### Summary: electron affinity and band gap of films with (0001) faces

The table lists the electron affinity and band gap of 10 films with (0001) faces, which I calculated with WC in SIESTA 5.4.2. I used structures that had been relaxed beforehand with PBEsol.

\begin{tabular}{lrrrr}
\hline
crystal & crystal structure & film & electron affinity (eV) & band gap (eV) \\
\hline
SiO2(0001) & P3\_221 & 9.1 Å & 4.7 & 3.77 \\
Si(0001) & P6\_3/mmc & 9.5 Å, H-capped & 3.8 & 0.79 \\
TiZnO3(0001) & R-3 & 4.6 Å & 3.1 & 2.87 \\
Ge3N4(0001) & P6\_3/m & 6.2 Å & 4.8 & 1.20 \\
Al2O3(0001) & R-3c & 6.5 Å & 2.0 & 5.27 \\
La2O3(0001) & P-3m1 & 12.1 Å & 1.4 & 4.00 \\
Y2O3(0001) & R-3c & 10.0 Å & 0.4 & 3.05 \\
Lu2O3(0001) & P-3m1 & 5.7 Å & 3.0 & 3.34 \\
Cu3AuO2(0001) & R-3m & 5.8 Å & 5.3 & 0.47 \\
SiGe(0001) & R-3m & 6.4 Å, H-capped & 3.2 & 1.51 \\
\hline
\end{tabular}

The electron affinity and the band gap tend to run against each other: a larger electron affinity mostly comes with a smaller band gap. One exception is SiO2(0001): its electron affinity is larger than that of TiZnO3(0001) (4.7 eV against 3.1 eV), yet its band gap is larger (3.77 eV against 2.87 eV). Taking the 7 crystals that contain oxygen separately, I get a mean band gap of 3.25 eV. The other crystals average 1.17 eV. At the top of the range in band gap is Al2O3(0001) with 5.27 eV, at the bottom Cu3AuO2(0001) with 0.47 eV.